**Computed density, formation energy and mean nearest-neighbour distance for a set of crystals that contain titanium**

Listed below are the density, formation energy and mean nearest-neighbour distance of 7 crystals that contain titanium, each computed at the r2SCAN level with VASP.

```
crystal           density (g/cm³)  formation energy (eV/atom)  mean nearest-neighbour distance (Å)
TiPt7Si8 (Pm)               11.21                       −0.67                                 2.43
ZrTi2N3 (C2/c)               6.06                       −1.93                                 2.14
Ti4Ni3PtSi4 (Pm)             6.95                       −0.92                                 2.41
Y2Ti2O7 (Fd-3m)              4.96                       −3.70                                 2.02
TiTaSi2 (Cmmm)               7.81                       −0.37                                 2.57
HfTiMo2N2 (Pm)               9.70                       −0.98                                 2.11
TiIn (R-3m)                  6.83                       −0.07                                 2.99
```

On the whole, the formation energy and the mean nearest-neighbour distance rose together: crystals whose formation energy was higher mostly also had a larger mean nearest-neighbour distance. An exception was HfTiMo2N2, whose formation energy of −0.98 eV/atom exceeded the −1.93 eV/atom of ZrTi2N3, while its mean nearest-neighbour distance of 2.11 Å was smaller than the 2.14 Å of ZrTi2N3. Among these crystals, the formation energy reached its maximum of −0.07 eV/atom for TiIn and its minimum of −3.70 eV/atom for Y2Ti2O7.